Table of minimum direct gap, maximum zone-centre phonon frequency without LO shift, minimum optical phonon frequency and refractive index for crystals that contain lithium

The following minimum direct gap, maximum zone-centre phonon frequency without LO shift, minimum optical phonon frequency and refractive index of 7 crystals that contain lithium come from calculations I ran in the unnamed code with r2SCAN.

| crystal | minimum direct gap (eV) | max. phonon at Γ, no LO shift (cm⁻¹) | min. optical phonon at Γ (cm⁻¹) | long-wavelength refractive index |
|---|---|---|---|---|
| LiNbO3 (R3c) | 4.071 | 888.9 | 156.08 | 2.214 |
| LiTaO3 (R3c) | 4.381 | 917.5 | 144.80 | 2.151 |
| Li2PbF6 (P321) | 4.146 | 539.0 | 45.70 | 1.538 |
| Li2HfF6 (P-31m) | 8.414 | 590.6 | 157.27 | 1.493 |
| Li2SnF6 (P321) | 6.476 | 593.8 | 63.60 | 1.450 |
| Li2GeF6 (P321) | 7.547 | 646.9 | 81.18 | 1.428 |
| Li2SiF6 (P321) | 9.581 | 802.9 | 94.26 | 1.389 |

Crystals with a larger minimum direct gap mostly have a lower refractive index. LiTaO3 and Li2PbF6 go against this: LiTaO3 has the larger minimum direct gap of the two (4.381 eV against 4.146 eV), yet its refractive index is higher (2.151 against 1.538).